# Crystals of space group P4/mmm compared by basal-plane phonon-limited resistivity at 300 K and formation energy

Unnamed-code calculations with r2SCAN gave the basal-plane phonon-limited resistivity at 300 K and formation energy of the 15 crystals of space group P4/mmm in the table.

| crystal | basal-plane phonon-limited resistivity at 300 K (μΩ cm) | formation energy (eV/atom) |
|---|---|---|
| CuRu3 | 17.37 | 0.24 |
| TiAl5Rh | 13.54 | -0.61 |
| Al4CuIr5 | 4.99 | -0.82 |
| Y3Zn2Cu | 47.66 | -0.35 |
| NbPtRu2 | 10.97 | -0.44 |
| TiAl5Cu | 19.11 | -0.25 |
| Y3Zn2Pd | 30.46 | -0.58 |
| Hf2CN | 13.24 | -1.58 |
| Y3Zn2Au | 40.08 | -0.59 |
| Al3Ni2Ru | 7.76 | -0.71 |
| Ti3Zn2W | 29.16 | -0.18 |
| In2Pd | 12.50 | -0.42 |
| ZrVB2 | 10.92 | -0.29 |
| Y3Zn2Ag | 42.91 | -0.39 |
| Cu5Ag | 2.20 | 0.06 |

The basal-plane phonon-limited resistivity at 300 K is highest for Y3Zn2Cu (47.66 μΩ cm) and lowest for Cu5Ag (2.20 μΩ cm). No consistent trend links formation energy and basal-plane phonon-limited resistivity at 300 K in these data.

Going down the group in Y3Zn2Cu 47.66 μΩ cm, Y3Zn2Ag 42.91 μΩ cm, Y3Zn2Au 40.08 μΩ cm, each substitution decreases the basal-plane phonon-limited resistivity at 300 K. Mean basal-plane phonon-limited resistivity at 300 K: 40.28 μΩ cm for the 4 crystals that contain yttrium, 12.89 μΩ cm for the remaining ones.